Calculated densities of crystals that contain nitrogen

The table below lists the densities of 12 crystals that contain nitrogen, as calculated with LAK in VASP. Unlike the other columns, the mean atomic mass is obtained from the formula alone and was not calculated.

| crystal | structure | mean atomic mass (u) | density (g/cm³) |
|---|---|---|---|
| PtN2 | Pa-3 | 74.36 | 12.765 |
| ZrHf5N6 | P-6m2 | 88.98 | 12.429 |
| Zr4HfN5 | I4/m | 61.34 | 8.306 |
| Nb3Ru2C2N3 | Amm2 | 54.69 | 8.235 |
| Ti4CN3 | Pm-3m | 30.69 | 5.148 |
| Ti2N | P-31m | 36.58 | 4.830 |
| GaAlN2 | R3m | 31.18 | 4.646 |
| MgGeN2 | Pna2_1 | 31.24 | 4.315 |
| GaBPN | Pmc2_1 | 31.38 | 4.306 |
| Al6SbAs3N2 | P3m1 | 44.70 | 3.765 |
| LiNO3 | R-3c | 13.79 | 2.456 |
| KCSN | Pbcm | 24.29 | 1.978 |

As a rule, though not without exceptions, the mean atomic mass is higher for those crystals whose density is higher. An exception to this is found in Ti4CN3 and Al6SbAs3N2. The density of Ti4CN3 is higher (5.148 g/cm³ against 3.765 g/cm³), yet its mean atomic mass is lower, at 30.69 u compared with 44.70 u. The lower density of Al6SbAs3N2 compared with Ti4CN3 is accounted for entirely by the room its atoms take up, with a volume per atom of 19.718 Å³ against 9.899 Å³. The heavier atoms of Al6SbAs3N2 are outweighed by this difference in volume. At one end of the range lies PtN2, whose density of 12.765 g/cm³ is the highest in the table. At the other end lies KCSN, with 1.978 g/cm³.

Calculations of this kind do not show whether all of these crystals can be made, and some of them exist only on paper.